Electron affinity and minimum direct gap of films that contain germanium

We ran WC calculations in SIESTA for 11 films that contain germanium. The table shows the resulting electron affinity and minimum direct gap. All calculations start from structures relaxed with PBEsol.

```
crystal            crystal structure                              film  electron affinity (eV)  minimum direct gap (eV)
Ge3N4(0001)                   P6_3/m                             4.6 Å                    5.52                    0.469
SiGe2F(001)                        –  10 Å, H-capped, F at the surface                    6.17                    0.637
TiGeO4(010)                     Cmmm                             9.6 Å                    6.71                    0.690
Si5Ge(010)                      Imm2                  11.6 Å, H-capped                    3.66                    0.868
SiGe2H(001)                        –  10 Å, H-capped, H at the surface                    3.57                    0.929
GeSn2Te2Se(11-20)               P3m1                             4.3 Å                    3.80                    0.940
Ge5Sn(010)                      Imm2                   6.2 Å, H-capped                    3.59                    1.133
SiGe2Sn(11-20)                   R3m                   8.2 Å, H-capped                    3.39                    1.209
Si4GeSn(010)                      Cm                   4.0 Å, H-capped                    2.97                    2.009
Si2Ge3Sn(11-20)                 P3m1                   4.1 Å, H-capped                    2.86                    2.130
SiGe(110)                zinc blende                   3.9 Å, H-capped                    2.76                    2.208
```

The minimum direct gap ranges from 0.469 eV for Ge3N4(0001) to 2.208 eV for SiGe(110). Where the electron affinity is larger, the minimum direct gap is usually smaller. TiGeO4(010) breaks the pattern when set beside Ge3N4(0001). Its electron affinity is larger (6.71 eV against 5.52 eV). Its minimum direct gap, however, is larger (0.690 eV against 0.469 eV). 7 crystals in the table contain silicon. Their mean minimum direct gap is 1.427 eV, compared with 0.808 eV for the remaining ones.